For 11 crystals of space group I4_1/amd, we calculated the basal-plane Drude plasma energy and c-axis phonon-limited resistivity at 300 K with PBEsol in the unnamed plane-wave code, and the results are collected in the table below. The mean atomic mass is not a calculated quantity but follows directly from the chemical formula.

```
crystal,basal-plane Drude plasma energy (eV),c-axis phonon-limited resistivity at 300 K (μΩ cm),mean atomic mass (u)
Sc2O,2.66,46.0,35
Ti2N,3.20,38.1,37
NbAl,3.58,14.7,60
LaGa2,3.85,89.6,93
AgPt,4.29,11.8,151
CaSi2,4.41,42.7,32
LaSi2,5.29,19.6,65
MoB2,7.91,43.5,39
PtRh,8.43,9.1,149
TaB2,8.97,8.8,68
Si,10.60,6.9,28
```

Among the crystals listed, the highest c-axis phonon-limited resistivity at 300 K is found for LaGa2, at 89.6 μΩ cm, while Si has the lowest, at 6.9 μΩ cm. Across the table, basal-plane Drude plasma energy and c-axis phonon-limited resistivity at 300 K broadly move in opposite directions.

One departure from this trend involves MoB2 and NbAl: although the basal-plane Drude plasma energy of MoB2 is higher (7.91 eV versus 3.58 eV), its c-axis phonon-limited resistivity at 300 K, 43.5 μΩ cm, is higher than that of NbAl, 14.7 μΩ cm. Likewise, LaGa2 shows a higher basal-plane Drude plasma energy than Ti2N (3.85 eV and 3.20 eV, respectively) but a c-axis phonon-limited resistivity at 300 K that is higher (89.6 μΩ cm against 38.1 μΩ cm).